**Calculated lattice parameter c, volume per atom and formation energy for crystals of space group P6_3/mcm that contain tin**

r2SCAN calculations in VASP supply the lattice parameter c, volume per atom and formation energy for the 10 crystals of space group P6_3/mcm that contain tin of this table. Unlike the other columns, the mean atomic mass follows directly from the formula.

```
crystal	mean atomic mass (u)	c (Å)	volume per atom (Å³)	formation energy (eV/atom)
Zr5CuSn3	97.3	5.88	21.1	-0.60
Zr5SiSn3	93.4	5.88	21.3	-0.78
Zr5AlSn3	93.2	5.90	21.5	-0.66
Zr5AgSn3	102.2	5.93	21.8	-0.56
Zr5AuSn3	112.1	5.94	21.8	-0.66
Zr5Sn4	103.4	5.96	22.3	-0.66
Y5Sn3	100.1	6.59	28.6	-0.89
La5Sn3Cl	120.7	6.96	31.2	-1.23
La5Sn3I	130.8	7.16	33.0	-1.04
La5Sn3	131.3	7.08	34.7	-0.83
```

Crystals with a larger lattice parameter c tend to have a larger volume per atom, though not in every case. Compared with La5Sn3, La5Sn3I has the larger lattice parameter c (7.16 Å against 7.08 Å) and still the smaller volume per atom (33.0 Å³ against 34.7 Å³).